**Computed electron affinity and band gap of sheets that contain gallium**

The following 6 sheets that contain gallium were calculated with PBEsol in VASP 6.6.1. The table gives their electron affinity and band gap. Before the present calculations, each structure was relaxed with PBE.

| crystal | electron affinity (eV) | band gap (eV) |
|---|---|---|
| GaAuBr4 | 4.839 | 0.691 |
| Ga6Te2SeS3 | 4.088 | 1.624 |
| Ga2In4Se3S3 | 4.604 | 1.449 |
| GaAgBr4 | 4.792 | 1.413 |
| GaCuBr4 | 4.797 | 0.433 |
| GaBi2SbTe6 | 4.820 | 0.308 |

The electron affinity ranges from 4.088 eV for Ga6Te2SeS3 to 4.839 eV for GaAuBr4. There is an inverse tendency: where the electron affinity is larger, the band gap is usually smaller.

GaAuBr4 is an exception to this: its electron affinity is larger than that of GaCuBr4 (4.839 eV against 4.797 eV), yet its band gap is larger (0.691 eV against 0.433 eV). Crystals that contain bromine, 3 in total, average 4.809 eV in electron affinity, compared with 4.504 eV for the remaining ones.